Calculated volume per atom, formation energy and density of states at the Fermi level of crystals of two elements

The volume per atom, formation energy and density of states at the Fermi level of 9 crystals of two elements are listed below. They were computed with CP2K, using LDA. The mean atomic mass in the table was not calculated. It is taken from the formula.

\begin{tabular}{lrrrr}
\hline
crystal & volume per atom (Å³) & formation energy (eV/atom) & mean atomic mass (u) & DOS at the Fermi level (states/eV per atom) \\
\hline
Ga3Tl5 (C2/m) & 24.358 & 0.13 & 153.88 & 0.50 \\
Ga3In5 (C2/m) & 22.304 & 0.07 & 97.91 & 0.40 \\
Ge5Sn3 (P-43m) & 25.859 & 0.05 & 89.91 & 0.03 \\
NiSi (Pmmn) & 10.963 & -0.48 & 43.39 & 0.26 \\
CaGa2 (I4\_1/amd) & 21.209 & -0.54 & 59.84 & 0.51 \\
NiSi (Pnma) & 11.463 & -0.55 & 43.39 & 0.25 \\
MoP (NiAs type) & 13.972 & -0.69 & 63.46 & 0.42 \\
VS2 (CdI2 type) & 15.520 & -1.15 & 38.35 & 0.65 \\
TiN (rock salt) & 9.076 & -2.27 & 30.94 & 0.39 \\
\hline
\end{tabular}

No clear link between the formation energy and the density of states at the Fermi level can be seen here. Volumes from LDA are usually slightly too small. So the densities come out slightly too high.